Calculations with rev-vdW-DF2, run in VASP 6.6.1, gave the substitution energy, distance to the site's neighbours and change in volume per atom of 12 bismuth-doped crystals that contain sulfur, which are listed in the table.

```
crystal	crystal structure	defect	substitution energy (eV)	mean distance to neighbours (Å)	change in volume (%)
Sb2S3	Pnma	Bi-doped, cell of 40 atoms	2.0	3.09	1.87
Ti2SnS6	P-31m	Bi-doped, cell of 27 atoms	3.9	2.70	3.84
SnS2	CdI2 type	Bi-doped, cell of 27 atoms	1.3	2.73	1.20
TiMoTe2S2	P3m1	Bi-doped, cell of 24 atoms	3.8	2.64	3.90
ZrMoS4	P-6m2	Bi-doped, cell of 24 atoms	3.7	2.71	5.90
TaWS4	P-6m2	Bi-doped, cell of 24 atoms	5.3	2.67	4.26
W2Mo2Te3S5	P3m1	Bi-doped, cell of 36 atoms	1.2	2.93	0.07
NbW3SeS7	P3m1	Bi-doped, cell of 48 atoms	1.0	3.04	0.83
SnSeS	P3m1	Bi-doped, cell of 24 atoms	1.0	2.76	0.86
Zr2HfS6	P-3m1	Bi-doped, cell of 36 atoms	5.0	2.70	1.44
SnTeS	P3m1	Bi-doped, cell of 24 atoms	-0.2	2.96	2.04
Hf2Se3S	P3m1	Bi-doped, cell of 24 atoms	4.2	2.83	2.34
```

Of the crystals in the table, Bi-doped TaWS4 had the highest substitution energy, at 5.3 eV, and Bi-doped SnTeS the lowest substitution energy, at −0.2 eV. Crystals with a larger distance to the site's neighbours mostly had a lower substitution energy. Comparing Bi-doped Sb2S3 with Bi-doped SnSeS went against the tendency: the distance to the site's neighbours of Bi-doped Sb2S3 was larger (3.09 Å against 2.76 Å), yet its substitution energy was higher (2.0 eV against 1.0 eV). Averaged over the 4 crystals that contain tin, the substitution energy was 1.5 eV. For the other crystals, the mean was 3.3 eV.